**Calculated band gap, electron affinity and ionisation energy across sheets that contain antimony**

Using PBE+D3(BJ) in Quantum ESPRESSO, we calculated the band gap, electron affinity and ionisation energy of 13 sheets that contain antimony, and the results are listed below.

| crystal | form | band gap (eV) | electron affinity (eV) | ionisation energy (eV) |
|---|---|---|---|---|
| Sb2Te3 | parallel, Te over Te | 0.6 | 4.14 | 4.69 |
| Bi4Sb2Te9 | 2 layers | 0.5 | 4.37 | 4.85 |
| BiSb5Te9 | 2 layers | 0.4 | 4.30 | 4.71 |
| Sb4Te5Se | single layer | 0.6 | 4.22 | 4.86 |
| BSb | single layer | 0.3 | 4.17 | 4.49 |
| CdSbSe3 | single layer | 0.9 | 4.81 | 5.70 |
| Bi2Sb4Te3Se6 | 2 layers | 0.5 | 4.69 | 5.22 |
| Sb4Te4SeS | 2 layers | 0.4 | 4.29 | 4.73 |
| SbBr3 | 4 layers | 2.3 | 4.26 | 6.51 |
| Bi2Sb4Te6Se3 | 2 layers | 0.5 | 4.40 | 4.86 |
| HgSbS3 | 2 layers | 1.0 | 5.10 | 6.14 |
| BiSb3Te6 | 2 layers | 0.4 | 4.33 | 4.76 |
| Sb4Te3Se3 | 2 layers | 0.4 | 4.11 | 4.48 |

A higher ionisation energy mostly comes with a larger electron affinity in this table, though not in every case. Exceptions exist. For SbBr3, the ionisation energy is 6.51 eV and the electron affinity 4.26 eV, for Bi2Sb4Te6Se3 they are 4.86 eV and 4.40 eV, so the ionisation energy of SbBr3 is higher while its electron affinity is smaller.

For electron affinity, the extremes are HgSbS3 (5.10 eV), with the largest value, and Sb4Te3Se3 (4.11 eV), with the smallest value. Splitting the table, the 9 entries that contain tellurium come out at a mean electron affinity of 4.32 eV, compared with 4.58 eV for the remainder.